For 7 crystals of space group P3m1, the volume per atom and maximum atomic spin moment were computed at the LDA level in CP2K 2026.2 and are listed here. Unlike the other columns, the mean atomic mass followed directly from the formula.

```
crystal      volume per atom (Å³)  mean atomic mass (u)  max. spin moment of an atom (μB)
VAsCl                        17.4                 53.77                               0.7
Mn5HgTe4Se2                  28.4                 95.30                               4.8
ZrCr2MoN4                     9.2                 43.40                               0.0
MgMnO2                       12.3                 27.81                               4.7
VMoTe2Se2                    21.7                 93.34                               0.8
Co2Ni2SiGe                   10.5                 55.99                               0.1
NiCu                         10.6                 61.12                               0.4
```

The largest maximum atomic spin moment in the table was found for Mn5HgTe4Se2, at 4.8 μB. The smallest maximum atomic spin moment was that of ZrCr2MoN4, at 0.0 μB. Crystals with a larger maximum atomic spin moment mostly had a larger volume per atom as well, though not in every case. The trend did not hold for MgMnO2 and VAsCl: MgMnO2 had the larger maximum atomic spin moment (4.7 μB, against 0.7 μB for VAsCl), but its volume per atom, 12.3 Å³, was smaller than that of VAsCl, 17.4 Å³.

With LDA, volumes usually come out slightly too small and densities slightly too high.